### Computed lattice parameter a and band gap of crystals of space group P3m1 that contain arsenic

The table lists 7 crystals of space group P3m1 that contain arsenic together with their lattice parameter a and band gap. All values were calculated with PBEsol in CP2K.

| crystal | a (Å) | band gap (eV) |
|---|---|---|
| Cu2AsCl | 3.3496 | 0.00 |
| In3SbAs2 | 4.4449 | 0.00 |
| AlBAs2 | 3.6901 | 0.00 |
| AlInAs2 | 4.1783 | 0.21 |
| AlGa2As3 | 4.0346 | 0.52 |
| Al2InAs2P | 4.0849 | 0.80 |
| Al5GaAs6 | 4.0470 | 1.11 |

The band gap and the lattice parameter a show no clear relation in this table.